### Minimum optical phonon frequency, Young's modulus and elastic constant C44 computed for crystals of space group P3m1

Calculated values of minimum optical phonon frequency, Young's modulus and elastic constant C44 for 8 crystals of space group P3m1 follow. Method: PBEsol, program: GPAW.

```
crystal	min. optical phonon at Γ (cm⁻¹)	Young's modulus (GPa)	C44 (GPa)
Mg2SeS	69.28	43.98	13.99
Al3Bi2As	30.62	65.23	23.00
SrZnCdAs2	57.35	66.23	16.48
Zn4Te2SeS	34.38	68.25	21.50
Ge2SnTe2Se	44.77	71.04	36.35
Al4As3P	57.15	100.34	31.80
Al3AsP2	74.43	110.55	38.15
SiGe2	60.60	131.32	48.38
```

- Of all entries, SiGe2 reaches the highest Young's modulus (131.32 GPa), while Mg2SeS has the lowest (43.98 GPa).
- A higher Young's modulus tends to go with a higher elastic constant C44 in this set.
- SrZnCdAs2 and Al3Bi2As go against this: SrZnCdAs2 has the higher Young's modulus (66.23 GPa against 65.23 GPa), yet its elastic constant C44 is lower, 16.48 GPa against 23.00 GPa.
- Averaged over the 3 crystals that contain selenium, the Young's modulus is 61.09 GPa. The remaining entries average 94.73 GPa.